### Computed outward shift of the neighbours, gap between filled and empty levels and defect formation energy of sulfur vacancies in crystals that contain sulfur

For each of 10 sulfur vacancies in crystals that contain sulfur, the table gives the outward shift of the neighbours, gap between filled and empty levels and defect formation energy as calculated with rev-vdW-DF2 in VASP 6.6.1.

```json
[
  {"crystal": "Mo2Te3S", "crystal structure": "P3m1", "defect": "S vacancy, cell of 23 atoms", "mean outward shift of neighbours (Å)": 0.017, "gap between filled and empty levels (eV)": 0.00, "defect formation energy (eV)": 3.655},
  {"crystal": "WMo3SeS7", "crystal structure": "Cm", "defect": "S vacancy (site 6 of 7), cell of 23 atoms", "mean outward shift of neighbours (Å)": -0.036, "gap between filled and empty levels (eV)": 0.35, "defect formation energy (eV)": 3.431},
  {"crystal": "ZnIn2S4", "crystal structure": "P6_3mc", "defect": "S vacancy (next to 3 In and 1 Zn), cell of 41 atoms", "mean outward shift of neighbours (Å)": -0.046, "gap between filled and empty levels (eV)": 0.35, "defect formation energy (eV)": 1.800},
  {"crystal": "WMoS4", "crystal structure": "P-6m2", "defect": "S vacancy (next to 3 Mo), +1.6% biaxial strain in the (0001) plane, cell of 23 atoms", "mean outward shift of neighbours (Å)": -0.020, "gap between filled and empty levels (eV)": 0.04, "defect formation energy (eV)": 3.428},
  {"crystal": "GeSb2Te3S", "crystal structure": "R3m", "defect": "S vacancy, cell of 27 atoms", "mean outward shift of neighbours (Å)": -0.031, "gap between filled and empty levels (eV)": 0.00, "defect formation energy (eV)": 1.466},
  {"crystal": "Ge2TeS", "crystal structure": "R3m", "defect": "S vacancy, cell of 27 atoms", "mean outward shift of neighbours (Å)": -0.002, "gap between filled and empty levels (eV)": 0.06, "defect formation energy (eV)": 2.453},
  {"crystal": "MoSnS4", "crystal structure": "P-6m2", "defect": "S vacancy (next to 3 Mo), cell of 23 atoms", "mean outward shift of neighbours (Å)": 0.026, "gap between filled and empty levels (eV)": 0.00, "defect formation energy (eV)": 3.696},
  {"crystal": "Sb4Se3S3", "crystal structure": "Pm", "defect": "S vacancy (site 2 of 6), cell of 39 atoms", "mean outward shift of neighbours (Å)": -0.263, "gap between filled and empty levels (eV)": 0.80, "defect formation energy (eV)": 1.766},
  {"crystal": "WMo3Te4S4", "crystal structure": "Pm", "defect": "S vacancy (site 1 of 4), cell of 23 atoms", "mean outward shift of neighbours (Å)": -0.056, "gap between filled and empty levels (eV)": 0.26, "defect formation energy (eV)": 3.728},
  {"crystal": "ZnCdHgS3", "crystal structure": "C2", "defect": "S vacancy (site 2 of 4), cell of 23 atoms", "mean outward shift of neighbours (Å)": -0.248, "gap between filled and empty levels (eV)": 1.05, "defect formation energy (eV)": 1.282}
]
```

Crystals that contain tellurium (4 of them) average 0.08 eV in gap between filled and empty levels, while the others average 0.43 eV. Crystals with a larger outward shift of the neighbours mostly have a smaller gap between filled and empty levels. The S vacancy in Ge2TeS does not follow this: its outward shift of the neighbours is larger than that of the S vacancy in GeSb2Te3S (-0.002 Å against -0.031 Å), yet its gap between filled and empty levels is larger (0.06 eV against 0.00 eV).